For this screening we calculated the lattice parameter c and elastic constant C44 of 11 crystals of space group R-3c using MACE-MPA-0+D3(BJ) as implemented in MACE, and the results are collected in the table.

```
crystal,c (Å),C44 (GPa)
LaAlO3,13.10,108.68
LiBiO3,14.30,55.13
MgSiO3,14.61,41.57
ZnCS3,18.58,20.35
Y2O3,15.15,62.74
ZnSe3C,19.47,14.00
Lu2O3,14.78,84.90
AlInO3,12.86,86.64
MgGeO3,14.42,52.99
ScInO3,14.04,62.72
Rb3AuO2,15.90,10.39
```

Crystals with a larger lattice parameter c mostly have a lower elastic constant C44, though the trend is not strict. An exception to this trend shows up with Y2O3 and MgGeO3. Although Y2O3 has the larger lattice parameter c of the two (15.15 Å against 14.42 Å), its elastic constant C44 is higher, at 62.74 GPa against 52.99 GPa. The same happens with Lu2O3 and LiBiO3. Although Lu2O3 has the larger lattice parameter c of the two (14.78 Å versus 14.30 Å), its elastic constant C44 is higher, with 84.90 GPa for Lu2O3 against 55.13 GPa for LiBiO3.